### Crystals of three elements with their calculated formation energy and volume per atom

Listed are 7 crystals of three elements and their formation energy and volume per atom. The calculations used PBE and were carried out in VASP 6.6.1. The mean atomic mass is not a calculated result. It follows from the chemical formula.

<table>
<tr><th>crystal</th><th>structure</th><th>mean atomic mass (u)</th><th>formation energy (eV/atom)</th><th>volume per atom (Å³)</th></tr>
<tr><td>KNi2Pb9</td><td>P6/mmm</td><td>168.4</td><td>0.020</td><td>30.66</td></tr>
<tr><td>Sm2Mn3Ir9</td><td>Cmcm</td><td>156.8</td><td>-0.253</td><td>16.27</td></tr>
<tr><td>Mn3Pt2Si</td><td>I-42d</td><td>97.2</td><td>-0.291</td><td>15.15</td></tr>
<tr><td>Zr6In16Fe7</td><td>I4/mmm</td><td>95.7</td><td>0.024</td><td>19.90</td></tr>
<tr><td>In4As3P</td><td>Amm2</td><td>89.4</td><td>-0.234</td><td>28.82</td></tr>
<tr><td>NbW3O8</td><td>P2/m</td><td>64.4</td><td>-2.016</td><td>11.48</td></tr>
<tr><td>TbAl3Ni</td><td>Pnma</td><td>59.7</td><td>-0.594</td><td>17.62</td></tr>
</table>

The volume per atom mostly follows the formation energy. A higher formation energy usually comes with a larger volume per atom. Not every crystal fits. Sm2Mn3Ir9 has the higher formation energy (-0.253 eV/atom, against -0.594 eV/atom for TbAl3Ni) but the smaller volume per atom (16.27 Å³, against 17.62 Å³). The formation energy is highest for Zr6In16Fe7, at 0.024 eV/atom, and lowest for NbW3O8, at -2.016 eV/atom.